Calculated Young's modulus and transverse speed of sound of crystals that contain iron

Calculated values of Young's modulus and transverse speed of sound for 15 crystals that contain iron are collected in the table. The calculations used PET-OMat-S in UPET.

| crystal | Young's modulus (GPa) | transverse speed of sound (km/s) |
|---|---|---|
| ThFeB4 (Cmmm) | 393.2 | 4.312 |
| FeN (I4/mmm) | 297.1 | 4.067 |
| Fe3Ni5Pt2 (C2/m) | 290.6 | 3.022 |
| BeFeCo2 (P4/mmm) | 244.4 | 3.599 |
| AlFe2Co3 (P-3m1) | 240.7 | 3.530 |
| MnFe2Co (Cmmm) | 204.1 | 3.087 |
| FeNi6Sb (P4/mmm) | 195.3 | 2.844 |
| CaFe2PbO6 (P4/mmm) | 191.8 | 3.434 |
| CaMgFe4O8 (R3m) | 176.2 | 4.036 |
| Ta3Fe (Fm-3m) | 168.0 | 2.006 |
| MnFeNi (I4mm) | 161.6 | 2.838 |
| Fe2Co5Ni (P4/mmm) | 158.9 | 2.609 |
| LaFe3Si2 (P6/mmm) | 148.6 | 2.916 |
| Y3Sc3FeSbP (Pm) | 91.7 | 2.707 |
| Li2FeO4 (Cmcm) | 58.6 | 2.775 |

As a rule, a higher transverse speed of sound goes with a higher Young's modulus in this table. Against the trend, the Young's modulus of CaMgFe4O8 (176.2 GPa) is lower than that of Fe3Ni5Pt2 (290.6 GPa), even though the transverse speed of sound of CaMgFe4O8 is higher, 4.036 km/s against 3.022 km/s. The transverse speed of sound is highest for ThFeB4 (4.312 km/s) and lowest for Ta3Fe (2.006 km/s). Caution: some of these crystals exist only on paper, and calculations like these cannot tell whether all of them can be made.